### Crystals of space group P-31m: calculated lattice parameter c and elastic constant C12

The lattice parameter c and elastic constant C12 of 6 crystals of space group P-31m were calculated with PET-MAD-S 1.6, using UPET 0.3.1, and are collected in the table.

```json
[
  {"crystal": "Zr10AlGaPb6", "c (Å)": 5.962, "C12 (GPa)": 52.18},
  {"crystal": "Zr10AlGaSb6", "c (Å)": 5.866, "C12 (GPa)": 63.21},
  {"crystal": "Zr10AlGaSi6", "c (Å)": 5.666, "C12 (GPa)": 73.54},
  {"crystal": "Nb2PbO6", "c (Å)": 5.323, "C12 (GPa)": 127.25},
  {"crystal": "Ta2N", "c (Å)": 4.927, "C12 (GPa)": 141.97},
  {"crystal": "Ta2C", "c (Å)": 4.898, "C12 (GPa)": 176.89}
]
```

Ordered by elastic constant C12, the crystals fall in exactly the reverse sequence of their order by lattice parameter c. A mean elastic constant C12 of 62.98 GPa is found for the 3 crystals that contain zirconium, against 148.70 GPa for the rest. With 176.89 GPa, Ta2C shows the highest elastic constant C12 of the crystals listed, whereas Zr10AlGaPb6 shows the lowest elastic constant C12, 52.18 GPa.